Crystals that contain aluminium: calculated effective electron mass and band gap

Using GPAW 26.7.0 at the MS2 level, the effective electron mass and band gap were computed for 6 crystals that contain aluminium, and the table below reports them. Before these calculations, the crystal structures had been relaxed with a different method, PBEsol.

<table>
<tr><th>crystal</th><th>electron mass (mₑ)</th><th>band gap (eV)</th></tr>
<tr><td>GaAlAs2 (P3m1)</td><td>0.095</td><td>1.17</td></tr>
<tr><td>AlGa4InN6 (Cm)</td><td>0.158</td><td>1.67</td></tr>
<tr><td>Al5C3N (P6_3/mmc)</td><td>0.350</td><td>1.68</td></tr>
<tr><td>YAlN2 (P-4m2)</td><td>0.276</td><td>1.02</td></tr>
<tr><td>Lu2AlGaO6 (R3)</td><td>0.348</td><td>4.38</td></tr>
<tr><td>AlCoO3 (R-3)</td><td>1.877</td><td>2.74</td></tr>
</table>

The largest band gap in this set belongs to Lu2AlGaO6 (4.38 eV), and the smallest band gap belongs to YAlN2 (1.02 eV). Comparing the columns shows that a larger band gap mostly accompanies a larger effective electron mass, even if the pattern has exceptions. One exception is Al5C3N compared with Lu2AlGaO6. Although the effective electron mass of Al5C3N is larger, at 0.350 mₑ against 0.348 mₑ, its band gap of 1.68 eV is smaller than the 4.38 eV of Lu2AlGaO6. A similar effective electron mass, 0.350 mₑ for Al5C3N and 0.348 mₑ for Lu2AlGaO6, does not lead to a similar band gap here: the values are 1.68 eV and 4.38 eV. If the crystals that contain nitrogen are taken separately, their 3 values of band gap average 1.46 eV, whereas the others average 2.76 eV.